This data set contains 13 elemental crystals. For each, GPAW with r2SCAN provides the calculated density, maximum zone-centre phonon frequency without LO shift and volume per atom.

\begin{tabular}{lrrrr}
\hline
crystal & structure & density (g/cm³) & max. phonon at Γ, no LO shift (cm⁻¹) & volume per atom (Å³) \\
\hline
C & P6\_3/mmc & 3.53 & 1329 & 5.7 \\
B & R-3m & 2.49 & 1190 & 7.2 \\
Ge & C2/m & 5.05 & 313 & 23.9 \\
Ge & diamond & 5.27 & 300 & 22.9 \\
Ga & Cmce & 5.98 & 245 & 19.4 \\
Ti & P6/mmm & 4.68 & 237 & 17.0 \\
Sc & hcp & 2.99 & 236 & 25.0 \\
Sn & P6\_3/mmc & 5.61 & 194 & 35.1 \\
Ta & hcp & 16.17 & 192 & 18.6 \\
Ge & I4\_1/amd & 6.49 & 167 & 18.6 \\
Ta & P6/mmm & 16.23 & 153 & 18.5 \\
Re & hcp & 21.16 & 117 & 14.6 \\
In & P6\_3/mmc & 7.33 & 107 & 26.0 \\
\hline
\end{tabular}

The table's highest density belongs to Re (21.16 g/cm³), its lowest to B (2.49 g/cm³). Crystals with a higher density mostly have a lower maximum zone-centre phonon frequency without LO shift. Ge (C2/m) and Sc run against this tendency: Ge (C2/m) has the higher density (5.05 g/cm³ against 2.99 g/cm³), yet its maximum zone-centre phonon frequency without LO shift is higher (313 cm⁻¹ against 236 cm⁻¹).